### Volume per atom, density, Fermi velocity and density of states near the Fermi level of crystals of three elements

Below are volume per atom, density, Fermi velocity and density of states near the Fermi level for 10 crystals of three elements. These are calculated values, obtained with vdW-DF-cx in Quantum ESPRESSO.

```
crystal  structure  volume per atom (Å³)  density (g/cm³)  mean Fermi velocity (×10⁵ m/s)  DOS within 0.2 eV of the Fermi level (states/eV per atom)
InCd2Ag      F-43m                 20.88             8.90                           12.79                                                      0.369
MgCdAg2    Heusler                 17.98             8.14                           13.79                                                      0.261
CdAg2Au    Heusler                 17.51            12.45                           13.64                                                      0.274
Li2InAg      F-43m                 17.37             5.65                           10.29                                                      0.324
LiCdAg2    Heusler                 17.06             8.16                           12.11                                                      0.291
TaWN2         P3m1                 12.27            13.28                            2.67                                                      0.790
WMoN2         P3m1                 11.59            11.02                            3.70                                                      0.652
RuWN2         P3m1                 11.22            11.58                            3.75                                                      0.569
AlWN2         P3m1                 11.09             8.94                            2.42                                                      0.666
ZrTiN2      P4/mmm                 10.79             6.43                            7.42                                                      0.410
```

TaWN2 and MgCdAg2 mark the two ends of the density of states near the Fermi level range. The value is 0.790 states/eV per atom for TaWN2 and 0.261 states/eV per atom for MgCdAg2. Where the Fermi velocity is higher, the density of states near the Fermi level is mostly lower. The tendency does not hold for InCd2Ag and Li2InAg. Here InCd2Ag has the higher Fermi velocity, 12.79 ×10⁵ m/s against 10.29 ×10⁵ m/s, but a higher density of states near the Fermi level, 0.369 states/eV per atom against 0.324 states/eV per atom. Splitting the table, the 4 crystals that contain tungsten average 0.669 states/eV per atom in density of states near the Fermi level. The others average 0.322 states/eV per atom.